Calculated lattice parameter a and density for crystals of space group P-4m2 that contain phosphorus

This table lists the lattice parameter a and density of 6 crystals of space group P-4m2 that contain phosphorus. The values were calculated with PET-OMat-S in UPET. The mean atomic mass is not a calculated result. It follows directly from the chemical formula.

| crystal | mean atomic mass (u) | a (Å) | density (g/cm³) |
|---|---|---|---|
| AlBP2 | 24.93 | 3.5020 | 2.581 |
| GaBP2 | 35.62 | 3.5076 | 3.716 |
| InBP2 | 46.89 | 3.5867 | 4.315 |
| AlGaAsP | 50.65 | 3.9760 | 3.788 |
| Al3GaIn2P6 | 47.18 | 3.9924 | 3.472 |
| ZnSnP2 | 61.51 | 4.0482 | 4.405 |

Among these crystals, the lattice parameter a is largest for ZnSnP2, with 4.0482 Å. It is smallest for AlBP2, with 3.5020 Å. The columns for lattice parameter a and mean atomic mass show a trend. The mean atomic mass mostly increases as the lattice parameter a increases.

Comparing Al3GaIn2P6 and AlGaAsP shows an exception. The lattice parameter a is larger for Al3GaIn2P6 (3.9924 Å) than for AlGaAsP (3.9760 Å). The mean atomic mass, however, is lower for Al3GaIn2P6 (47.18 u) than for AlGaAsP (50.65 u). One element changes down its group in the series AlBP2 3.5020 Å, GaBP2 3.5076 Å, InBP2 3.5867 Å. Along this series, the lattice parameter a grows at each step.